PET-OMAD-S calculations in UPET 0.3.1 supplied the shear modulus and maximum zone-centre phonon frequency without LO shift of the 10 crystals of space group Cmmm in the following table. Unlike the other quantities, the mean atomic mass requires no calculation beyond the formula.

```
crystal    shear modulus (GPa)  mean atomic mass (u)  max. phonon at Γ, no LO shift (cm⁻¹)
HfSi2SnO8               131.14                    40                                   846
VW3                     104.04                   151                                   272
Ti2TaRu3                 91.41                    97                                   310
NbMo5                    85.35                    95                                   260
VMo                      61.57                    73                                   274
Al4RuMo                  57.28                    51                                   369
TiSi                     50.12                    38                                   367
Ta3WS8                   37.73                    82                                   460
YGa2Pd                   31.83                    84                                   261
Ta2MoS8                  29.90                    65                                   470
```

No crystal in the table exceeds HfSi2SnO8 in maximum zone-centre phonon frequency without LO shift (846 cm⁻¹), and none falls below NbMo5 (260 cm⁻¹). Sorting the table by mean atomic mass shows the maximum zone-centre phonon frequency without LO shift decreasing for the most part. Ta2MoS8 and TiSi do not fit the pattern. With 65 u, Ta2MoS8 has a higher mean atomic mass than TiSi with 38 u, yet the maximum zone-centre phonon frequency without LO shift of Ta2MoS8 (470 cm⁻¹) is higher than that of TiSi (367 cm⁻¹).